Change in volume per atom and distance to the site's neighbours across point defects in crystals that contain silicon

For 13 point defects in crystals that contain silicon, change in volume per atom and distance to the site's neighbours were calculated with CHGNet 0.3.0, using the chgnet package. The results are tabulated below.

| crystal | crystal structure | defect | change in volume (%) | mean distance to neighbours (Å) |
|---|---|---|---|---|
| Cd4SiSnO8 | F-43m | 12.5% Al | -3.8 | 2.0339 |
| TiPtSi | half-Heusler | Cu-doped, cell of 24 atoms | -1.7 | 2.4769 |
| PdPt3Si2Ge2 | Pm | 12.5% Al | -0.2 | 2.7518 |
| SiC | P6_3mc | 4.17% P | -0.2 | 1.8403 |
| Si5Ge2Sn | R3m | In-doped, cell of 32 atoms | -0.2 | 2.5655 |
| TiSi2 | Cmcm | 6.25% Ga, +1.5% biaxial strain in the (010) plane | 0.7 | 2.6693 |
| WSi2 | I4/mmm | Pt-doped, cell of 48 atoms | 0.7 | 2.6808 |
| Si7Ge | Cm | 3.57% Al | 1.0 | 2.4736 |
| HfTiSi4 | C2/m | 12.5% Al | 1.2 | 2.7494 |
| Si5GeN8 | I-4 | 6.25% C | 1.2 | 1.8113 |
| VPtSi | half-Heusler | 25% Al | 1.4 | 2.5699 |
| SiO2 | rutile | 6.25% Na | 3.0 | 2.0495 |
| Si3N4 | I-43d | Hf-doped, cell of 28 atoms | 4.5 | 2.0368 |

In this set, distance to the site's neighbours does not follow change in volume per atom in any clear way.